This table holds calculated volumes per atom for 6 crystals of the WC type. The method is PBEsol+D3(BJ), and the program is VASP 6.6.1. Mean atomic mass comes from the formula, not from the calculations.

```
crystal  mean atomic mass (u)  volume per atom (Å³)
HfTi                   113.18                 18.46
RhRu                   101.99                 13.11
TaN                     97.48                 10.44
CdS                     72.23                 19.77
ScNb                    68.93                 18.95
TiC                     29.94                 10.23
```

The volume per atom is largest for CdS, at 19.77 Å³, and smallest for TiC, at 10.23 Å³. The mean atomic mass does not follow the volume per atom in any clear way.